Below are 11 point defects in crystals that contain copper. The columns give their change in volume per atom, density of states near the Fermi level and distance to the site's neighbours. These values come from PBEsol calculations in VASP 6.6.1.

| crystal | crystal structure | defect | change in volume (%) | DOS within 0.4 eV of the Fermi level (states/eV per atom) | mean distance to neighbours (Å) |
|---|---|---|---|---|---|
| NiCu | R-3m | 25% Au | 7.7 | 1.2 | 2.541 |
| Cu2SeS | P3m1 | 16.7% Sb | 1.4 | 0.3 | 2.529 |
| CuBiTeO | P4/nmm | 12.5% N | 1.2 | 0.2 | 2.273 |
| La2CuAgSi2 | P-6m2 | Cd-doped, cell of 24 atoms | 0.8 | 0.7 | 2.504 |
| CuAgPt | P3m1 | 11.1% Au | 0.6 | 0.4 | 2.768 |
| Hf2ZnCuSi4 | P-4m2 | Al-doped, cell of 32 atoms | 0.2 | 0.2 | 2.550 |
| Al6CuPt | P4/mmm | Ga-doped, cell of 32 atoms | 0.1 | 0.4 | 2.864 |
| AlCu | R-3m | Mn-doped, cell of 32 atoms | −0.2 | 0.4 | 2.666 |
| MgZnCu | Imma | 25% Cd | −0.2 | 0.2 | 2.966 |
| Co3Cu3Pt2 | P4mm | 12.5% Ir | −0.2 | 0.9 | 2.574 |
| SrCu4As2 | R-3m | 25% Si | −0.5 | 0.3 | 2.701 |

Crystals with a larger distance to the site's neighbours mostly have a smaller change in volume per atom. This is a tendency, not a strict rule. CuAgPt with 11.1% Au and Co3Cu3Pt2 with 12.5% Ir go against this tendency. CuAgPt with 11.1% Au has the larger distance to the site's neighbours, 2.768 Å against 2.574 Å. Yet its change in volume per atom is larger, 0.6 % against −0.2 %.